# Results for crystals of space group F-43m: density and mean nearest-neighbour distance

Calculations with MACE-MPA-0 in MACE gave the density and mean nearest-neighbour distance shown below for 13 crystals of space group F-43m. The mean atomic mass is given for reference. It comes from the formula, not from the calculations.

| crystal | density (g/cm³) | mean atomic mass (u) | mean nearest-neighbour distance (Å) |
|---|---|---|---|
| BaSnSO6 | 5.5 | 42.68 | 1.878 |
| MgZnRh4O8 | 6.4 | 44.95 | 2.043 |
| LaTiAlPbO6 | 7.3 | 51.70 | 2.093 |
| LaHfAlPbO6 | 8.5 | 64.76 | 2.112 |
| MgIn4CdO8 | 6.2 | 51.71 | 2.156 |
| BaNaHfBiO6 | 7.2 | 64.38 | 2.257 |
| Mn2CoSi | 7.5 | 49.22 | 2.415 |
| AlCo4W | 10.6 | 74.43 | 2.436 |
| TiNbNi4 | 8.1 | 62.59 | 2.529 |
| Ta4AlTe4Se4 | 7.8 | 121.31 | 2.578 |
| MgSc4ZnSe8 | 4.3 | 64.38 | 2.594 |
| InNiAgAu | 11.8 | 119.59 | 2.798 |
| SmScIr4 | 15.0 | 160.70 | 2.814 |

Most crystals with a higher mean atomic mass also show a higher density. Compare MgSc4ZnSe8 and Mn2CoSi. The mean atomic mass is 64.38 u for MgSc4ZnSe8 and 49.22 u for Mn2CoSi, and the density is 4.3 g/cm³ for MgSc4ZnSe8 and 7.5 g/cm³ for Mn2CoSi. The crystal with the higher mean atomic mass thus has the lower density, against the tendency. The lower density of MgSc4ZnSe8 compared with Mn2CoSi, despite heavier atoms, follows from a larger volume per atom: 24.9 Å³ against 10.8 Å³. Density is the ratio of mean atomic mass to volume per atom. The extremes of density are 15.0 g/cm³ for SmScIr4 and 4.3 g/cm³ for MgSc4ZnSe8. For the 3 crystals that contain magnesium, the mean density is 5.6 g/cm³, compared with 8.9 g/cm³ for the others.